Calculated Young's modulus, Debye temperature and density of states near the Fermi level for crystals that contain silver

The table lists the Young's modulus, Debye temperature and density of states near the Fermi level of 12 crystals that contain silver, calculated with PBEsol in the unnamed plane-wave code.

```
crystal            Young's modulus (GPa)  elastic Debye temperature (K)  DOS within 0.2 eV of the Fermi level (states/eV per atom)
CdAg2PbTeS3 (Cm)                      35                            164                                                        0.3
InAg2Au (P-3m1)                       56                            165                                                        0.3
ZrAg (R-3m)                           63                            203                                                        1.0
Y3Zn2Ag (P4/mmm)                      87                            273                                                        0.9
NiCuAg2Sn4 (C2/m)                     93                            251                                                        0.4
BaMgAgGe2 (I-4m2)                     96                            296                                                        0.3
CoCu2Ag (P-6m2)                      145                            339                                                        0.7
Cu2AgPt (I4/mmm)                     146                            284                                                        0.3
Al4Ni3Ag (Cmmm)                      156                            433                                                        0.3
AgIrRuMo (P3m1)                      251                            354                                                        0.8
AgPtMo2 (Pmm2)                       266                            367                                                        0.6
AgIrW2 (Pmm2)                        344                            361                                                        0.7
```

In most of the table, where the Young's modulus is higher, the Debye temperature is higher as well. AgIrW2 and Al4Ni3Ag run against this tendency. Although the Young's modulus of AgIrW2 is higher, 344 GPa as against 156 GPa, its Debye temperature (361 K) is lower than that of Al4Ni3Ag (433 K). No crystal in the table exceeds the Debye temperature of Al4Ni3Ag, which is 433 K, and none falls below that of CdAg2PbTeS3, which is 164 K.